Below are 7 crystals that contain selenium with their minimum direct gaps. The values come from PW91 calculations in Elk 10.4.9. The crystal structures had previously been relaxed with PBE. The mean atomic mass column is obtained from the formula, not from the calculations.

| crystal | structure | minimum direct gap (eV) | mean atomic mass (u) |
|---|---|---|---|
| Mg3Se2S | I-4m2 | 2.677 | 44 |
| BaSe | rock salt | 2.240 | 108 |
| CsAuSe | Cmcm | 1.840 | 136 |
| ZnSe | zinc blende | 1.101 | 72 |
| Cd3Se2S | I-4m2 | 0.577 | 88 |
| GeSe | R3m | 0.484 | 76 |
| CdSe | zinc blende | 0.446 | 96 |

The minimum direct gap and the mean atomic mass appear unrelated for these crystals. The extremes of minimum direct gap are Mg3Se2S with 2.677 eV and CdSe with 0.446 eV.